**Crystals of two elements and their density of states near the Fermi level and Fermi velocity**

We used GPAW with LDA to calculate the density of states near the Fermi level and Fermi velocity of 7 crystals of two elements. The table shows the values. All structures were first relaxed with rVV10. The mean atomic mass needs no calculation. It follows from the formula.

| crystal | structure | DOS within 0.2 eV of the Fermi level (states/eV per atom) | mean Fermi velocity (×10⁵ m/s) | mean atomic mass (u) |
|---|---|---|---|---|
| SiC | rock salt | 0.177 | 5.4 | 20.0 |
| CuO | P4/nmm | 0.509 | 4.7 | 39.8 |
| CrTe2 | P-3m1 | 0.567 | 4.7 | 102.4 |
| WTe2 | CdI2 type | 0.377 | 3.5 | 146.3 |
| FeS | P4/nmm | 0.549 | 3.1 | 44.0 |
| ReTe2 | CdI2 type | 0.881 | 2.6 | 147.1 |
| NiCl2 | P4/mmm | 1.429 | 2.3 | 43.2 |

The highest Fermi velocity in the table is that of SiC, 5.4 ×10⁵ m/s. The lowest is that of NiCl2, 2.3 ×10⁵ m/s. Where the Fermi velocity is higher, the density of states near the Fermi level is usually lower. Compare CrTe2 and WTe2. The Fermi velocity is 4.7 ×10⁵ m/s for CrTe2 and 3.5 ×10⁵ m/s for WTe2. The density of states near the Fermi level of CrTe2, 0.567 states/eV per atom, is nevertheless higher than that of WTe2, 0.377 states/eV per atom.